The following table gives the calculated formation energy and density of 11 crystals of space group C2/m that contain sulfur. The calculations were carried out with LDA in SIESTA.

```
crystal    formation energy (eV/atom)  density (g/cm³)
W2Se3S                         -0.666            9.202
Mo2Se3S                        -0.812            6.690
In2SeS                         -0.592            6.052
Sn4TeSeS2                      -0.517            5.978
PdBi2S6                        -0.396            5.829
Sb4Te3S3                       -0.197            5.690
PtSn3S8                        -0.552            5.436
ZrHfS4                         -1.787            5.280
Nb2PdS6                        -1.102            4.950
PdAs2S6                        -0.220            4.414
TiSn2S6                        -0.847            4.327
```

No clear relation between the formation energy and the density can be discerned in this table. The values of the formation energy extend from -1.787 eV/atom, obtained for ZrHfS4, up to -0.197 eV/atom, obtained for Sb4Te3S3.